Data for crystals that contain selenium: calculated band gaps

We calculated the band gaps of 11 crystals that contain selenium with B3LYP. The calculations were run in VASP, and the results are collected in the table below. All structures were first relaxed with PBEsol. Only then were the listed properties calculated, with a different method. The mean atomic mass is not a result of the calculations. It follows directly from the chemical formula.

\begin{tabular}{lrrr}
\hline
crystal & structure & band gap (eV) & mean atomic mass (u) \\
\hline
MgSe & wurtzite & 4.1 & 51.6 \\
MgAlSe2I & P2/m & 2.4 & 67.2 \\
Cd6SeS5 & P3m1 & 2.1 & 76.1 \\
CdSe & wurtzite & 1.9 & 95.7 \\
Sb2Se5 & P2\_1/c & 1.6 & 91.2 \\
Zn2CdTe2Se & P3m1 & 1.4 & 96.2 \\
MgPb2Se3 & P-3m1 & 1.4 & 112.6 \\
Mg2Hg2Te3Se & Pm & 1.1 & 113.9 \\
BaZrPb2Se7 & Imma & 0.8 & 108.7 \\
GeSnTeSe & R3m & 0.8 & 99.5 \\
Hg4TeSeS2 & P-4m2 & 0.0 & 134.1 \\
\hline
\end{tabular}

Among these crystals the band gap is largest for MgSe and smallest for Hg4TeSeS2, with values of 4.1 eV and 0.0 eV. The band gap and the mean atomic mass tend to run in opposite directions here. Where the band gap is larger, the mean atomic mass is mostly lower.

Compare MgPb2Se3 with GeSnTeSe: the band gap of MgPb2Se3 is larger (1.4 eV against 0.8 eV), while its mean atomic mass is higher (112.6 u against 99.5 u). This runs against the tendency. Averaged over the 4 crystals that contain tellurium, the band gap is 0.8 eV, compared with 2.0 eV for the rest.